**Screening results: entropy at 298 K, Young's modulus and mean nearest-neighbour distance for crystals of two elements**

We ran PET-OMAD-S calculations in UPET for 15 crystals of two elements. The table gives the resulting entropy at 298 K, Young's modulus and mean nearest-neighbour distance for each of them.

| crystal | structure | entropy at 298 K (J/(K·mol of atoms)) | Young's modulus (GPa) | mean nearest-neighbour distance (Å) |
|---|---|---|---|---|
| RuAs2 | Pnnm | 28 | 245.14 | 2.44 |
| Li3Bi | Fm-3m | 31 | 46.67 | 2.88 |
| OsSi | CsCl type | 27 | 349.66 | 2.54 |
| GeC7 | P-43m | 6 | 687.67 | 1.64 |
| VH2 | fluorite | 10 | 118.92 | 1.80 |
| Ta2Si | I4/mcm | 31 | 235.65 | 2.59 |
| Sc7Ti | P-6m2 | 33 | 77.63 | 3.08 |
| NbIr | P4/mmm | 37 | 247.76 | 2.78 |
| FeTe2 | Pa-3 | 32 | 189.09 | 2.56 |
| Li3As | P6_3/mmc | 24 | 69.79 | 2.53 |
| SnTe | R3m | 50 | 55.72 | 3.14 |
| SnAs | rock salt | 44 | 77.20 | 2.86 |
| MgHg | CsCl type | 46 | 41.13 | 2.97 |
| Al3Pt2 | P-3m1 | 30 | 197.26 | 2.51 |
| TiAl | I4_1/amd | 25 | 112.86 | 2.71 |

Among these crystals, SnTe has the largest mean nearest-neighbour distance, at 3.14 Å, while GeC7 has the smallest mean nearest-neighbour distance, at 1.64 Å. The entropy at 298 K and the mean nearest-neighbour distance follow each other fairly well. A higher entropy at 298 K usually means a larger mean nearest-neighbour distance. Compare Al3Pt2 with TiAl: the entropy at 298 K is higher for Al3Pt2 (30 J/(K·mol of atoms) against 25 J/(K·mol of atoms)), while the mean nearest-neighbour distance is smaller (2.51 Å against 2.71 Å). RuAs2 and Li3As break the pattern as well: RuAs2 has the higher entropy at 298 K (28 J/(K·mol of atoms) against 24 J/(K·mol of atoms)), yet its mean nearest-neighbour distance is smaller than that of Li3As (2.44 Å against 2.53 Å).